Let's start with the table. It holds the substitution energy, change in volume per atom and maximum gap near the Fermi level of 7 point defects in crystals that contain germanium, all computed with PBEsol in GPAW 26.7.0.

| crystal | crystal structure | defect | substitution energy (eV) | change in volume (%) | max. gap near the Fermi level (eV) |
|---|---|---|---|---|---|
| Si3GeSn | Cm | Sb-doped, cell of 30 atoms | 0.61 | -0.16 | 0.4 |
| SiGe | Imm2 | S-doped, cell of 30 atoms | 1.08 | -0.14 | 0.3 |
| Si3Ge | C2/m | Ga-doped, cell of 32 atoms | 0.60 | 0.12 | 0.3 |
| MgGeP2 | I-42d | Al-doped, cell of 32 atoms | 0.08 | 0.13 | 1.3 |
| GeC | P3m1 | Ga-doped, cell of 30 atoms | 1.10 | 0.47 | 1.7 |
| Ge3N4 | Fd-3m | O-doped, cell of 28 atoms | -1.25 | 1.25 | 1.6 |
| SiGe5C6 | P31m | P-doped, cell of 36 atoms | 1.99 | 3.32 | 1.9 |

If you sort by maximum gap near the Fermi level, the change in volume per atom tends to climb along with it. It is a tendency, not a strict rule. Sb-doped Si3GeSn and Ga-doped Si3Ge go against the trend. Sb-doped Si3GeSn has the larger maximum gap near the Fermi level of the two (0.4 eV versus 0.3 eV), but its change in volume per atom of -0.16 % is smaller than the 0.12 % we get for Ga-doped Si3Ge. We treat the defects as neutral, and the energies refer to exchanging atoms with the pure elements.